## Band gaps of crystals that contain aluminium

For 8 crystals that contain aluminium, band gaps were calculated with G0W0@r2SCAN, using VASP 6.6.1. The table gives the results. The crystal structures were relaxed beforehand with r2SCAN. Mean atomic masses come from the formulas, not from the calculations.

| crystal | structure | band gap (eV) | mean atomic mass (u) |
|---|---|---|---|
| Sr2TaAlO6 | Fm-3m | 5.704 | 47.9 |
| AlAs | zinc blende | 2.235 | 51.0 |
| AlAs | wurtzite | 2.569 | 51.0 |
| AlSe | Pnnm | 2.627 | 53.0 |
| AlGaAg2S4 | I-42m | 2.378 | 55.1 |
| AlGaIn2P4 | R3m | 1.946 | 56.3 |
| ZrAl2Ru | F-43m | 0.281 | 61.6 |
| GaAlAs2 | P3m1 | 1.809 | 61.6 |

Sorting by mean atomic mass brings out an inverse trend. A higher mean atomic mass generally means a smaller band gap. Against the trend, AlSe has a higher mean atomic mass than AlAs (zinc blende), 53.0 u against 51.0 u, and a band gap that is larger, 2.627 eV against 2.235 eV. Sr2TaAlO6 has the largest band gap in the table, 5.704 eV. ZrAl2Ru has the smallest, 0.281 eV.